Films with (110) faces: band gap, electron affinity and ionisation energy

We calculated the band gap, electron affinity and ionisation energy of 18 films with (110) faces with PBE+D4, using VASP. The values are collected below. Before these calculations, all structures had been relaxed with PBEsol.

```
crystal        crystal structure                     film  band gap (eV)  electron affinity (eV)  ionisation energy (eV)
Si2N2O(110)               Cmc2_1                    9.4 Å          3.640                    3.04                     6.7
Rb2IBr(110)               P4/mmm                    7.1 Å          4.125                    1.61                     5.7
CdSe(110)            zinc blende                   12.9 Å          1.203                    4.45                     5.7
In2SbAs(110)                   –   9 Å, Sb at the surface          0.643                    3.78                     4.4
Ga5B2N7(110)                   –   11 Å, B at the surface          1.324                    4.88                     6.2
InP(110)                       –    8 Å, P at the surface          1.326                    3.89                     5.2
RbBr(110)              CsCl type                    8.6 Å          3.577                    1.52                     5.1
InAs(110)                      –   9 Å, As at the surface          0.869                    4.02                     4.9
CaSO4(110)                 F-43m                    9.0 Å          4.035                    2.62                     6.6
Al2Ga5N7(110)                  –  11 Å, Al at the surface          1.661                    3.76                     5.4
ZnSe(110)            zinc blende                    4.0 Å          2.446                    3.29                     5.7
MgZnO2(110)               P4/mmm                    6.4 Å          1.200                    3.23                     4.4
RbI(110)               CsCl type                   12.3 Å          3.239                    1.70                     4.9
AlN(110)               rock salt                   17.2 Å          1.258                    3.27                     4.5
In2O3(110)                  C2/m                   12.7 Å          0.987                    4.96                     5.9
In2AsP(110)                    –   8 Å, As at the surface          1.139                    3.77                     4.9
GaP(110)                       –   10 Å, P at the surface          0.942                    4.36                     5.3
GaN(110)                       –  11 Å, Ga at the surface          1.576                    4.18                     5.8
```

Crystals with a larger electron affinity mostly have a smaller band gap. Ga5B2N7(110) and In2SbAs(110) break the pattern. Ga5B2N7(110) has the larger electron affinity, 4.88 eV to 3.78 eV, but its band gap is larger, 1.324 eV to 0.643 eV. GaN(110) and MgZnO2(110) form a further exception. GaN(110)'s electron affinity is larger, at 4.18 eV against 3.23 eV, and still its band gap is larger: 1.576 eV against 1.200 eV for MgZnO2(110).